For 15 crystals that contain silicon, we calculated the Young's modulus, elastic constant C12 and volume per atom with PBE in the unnamed code, and the results are collected in the table below.

```
crystal       structure  Young's modulus (GPa)  C12 (GPa)  volume per atom (Å³)
SiSe2             I-42d                  34.49         −2                 27.48
Si2Ge2PbC          P3m1                  43.37         52                 19.16
SiO2           P4_12_12                  66.23          3                 15.26
SiO2             P3_121                  86.59         −1                 13.38
ZrSiC2             P3m1                  90.38         91                 13.44
Co2Si      antifluorite                 125.09        139                 12.22
Si9Sn             I-4m2                 134.98         28                 21.78
Si2Ge              P3m1                 140.11         41                 21.43
HfPtSi     half-Heusler                 170.42        129                 18.98
IrSi              P2_13                 227.57        194                 13.54
FeCo2Si         Heusler                 231.64        172                 11.12
VCo2Si          Heusler                 243.44        185                 11.41
RuSi              P2_13                 259.90        163                 13.28
MoSiC2           P6_3mc                 261.99        147                 11.74
SiC                R-3m                 376.44         73                 11.09
```

Of all entries, IrSi has the highest elastic constant C12 (194 GPa) and SiSe2 the lowest (−2 GPa). Across the table, Young's modulus and elastic constant C12 broadly rise together. Exceptions do occur. SiC has a higher Young's modulus than IrSi (376.44 GPa against 227.57 GPa), yet its elastic constant C12 is lower (73 GPa against 194 GPa). A further exception is Si2Ge compared with ZrSiC2: its Young's modulus is higher (140.11 GPa against 90.38 GPa), yet its elastic constant C12 is lower (41 GPa against 91 GPa). Of the crystals in the table, 3 contain cobalt. Their mean elastic constant C12 is 165 GPa, whereas that of the others is 76 GPa.